**Results for crystals that contain manganese: maximum atomic spin moments**

The following values of maximum atomic spin moments were obtained from PBEsol calculations in FLEUR for 8 crystals that contain manganese. The crystal structures had been relaxed with PBE before these calculations. The column of mean atomic mass requires no calculation, as it is determined by the formula.

```
crystal              mean atomic mass (u)  max. spin moment of an atom (μB)
Mn9AgIr2N3 (P-3m1)                     69                               2.8
Mn3Sn (P6_3/mmc)                       71                               1.7
Mn3IrN (Pm-3m)                         74                               2.6
Mn2Sb (P4/nmm)                         77                               3.3
Mn5Sn3 (P6_3/mcm)                      79                               3.3
YMn6Ge2Sn4 (P6/mmm)                    80                               2.2
TaNbMn2Ru4 (R-3m)                      99                               3.5
GdMnPb (P6_3/mmc)                     140                               6.8
```

Of all crystals listed, GdMnPb has the largest maximum atomic spin moment (6.8 μB), while Mn3Sn has the smallest (1.7 μB). In most cases, the crystals with a larger maximum atomic spin moment are also those with a higher mean atomic mass. One exception concerns Mn9AgIr2N3 and YMn6Ge2Sn4. The maximum atomic spin moment is larger for Mn9AgIr2N3 (2.8 μB) than for YMn6Ge2Sn4 (2.2 μB), while the mean atomic mass of Mn9AgIr2N3, at 69 u, is lower than that of YMn6Ge2Sn4, at 80 u.

Calculations of this sort leave open whether all these crystals can be made. Some of them have so far existed only on paper.